Calculations with r2SCAN, carried out in the unnamed plane-wave code, give the Drude plasma energy and Fermi velocity of the 12 crystals of space group R-3m listed below.

\begin{tabular}{lrr}
\hline
crystal & Drude plasma energy (eV) & mean Fermi velocity (×10⁵ m/s) \\
\hline
ZrMoSi2 & 3.7 & 3.7 \\
Al2PN & 5.3 & 8.3 \\
Ga2SbP & 7.6 & 9.4 \\
LaZrN2 & 5.4 & 7.4 \\
In2SbP & 6.2 & 7.8 \\
Sc & 3.4 & 2.1 \\
ScHfN2 & 6.8 & 8.8 \\
TiTaGe2 & 4.3 & 4.3 \\
Al2SbP & 6.4 & 8.9 \\
Ba2N & 2.1 & 3.2 \\
Ti2GaC & 4.0 & 4.7 \\
V2AlC & 3.9 & 2.5 \\
\hline
\end{tabular}

Where the Drude plasma energy is higher, the Fermi velocity is mostly higher too. An exception to the tendency is found in LaZrN2 and Al2PN, where the Drude plasma energy is higher for LaZrN2 (5.4 eV versus 5.3 eV) while the Fermi velocity of LaZrN2 is lower (7.4 ×10⁵ m/s versus 8.3 ×10⁵ m/s).